This page collects the Debye temperatures of 8 crystals that contain gallium, as calculated with HSE06 in the unnamed code. The mean atomic mass depends only on the formula, so it is not an outcome of the calculations.

```
crystal       structure  elastic Debye temperature (K)  mean atomic mass (u)
Ga2CuAgTe3Se         P1                          217.9                    97
GaNi4Ge3          Im-3m                          219.8                    65
LiGa2AgSe4          I-4                          231.7                    71
Ga2CuPSe2         I-4m2                          324.4                    65
LaGa2Ag3O6         C2/m                          331.6                    58
GaPd5P           P4/mmm                          356.3                    90
Ga4Cu2P2SeS3         C2                          370.8                    54
V2Ga             I4/mmm                          533.5                    57
```

V2Ga has the highest Debye temperature in the table, at 533.5 K, while Ga2CuAgTe3Se has the lowest Debye temperature, at 217.9 K. Crystals with a higher mean atomic mass mostly show a lower Debye temperature, with some exceptions. This does not hold for GaPd5P and GaNi4Ge3. The mean atomic mass of GaPd5P is higher (90 u against 65 u), but its Debye temperature of 356.3 K is higher than the 219.8 K of GaNi4Ge3. LaGa2Ag3O6 and V2Ga have almost the same mean atomic mass (58 u and 57 u), but their Debye temperature differs clearly: 331.6 K against 533.5 K. The 3 crystals that contain silver have a mean Debye temperature of 260.4 K, compared with 361.0 K for the rest. Bear in mind that such calculations cannot tell us whether each of these crystals can be made, and some exist only on paper.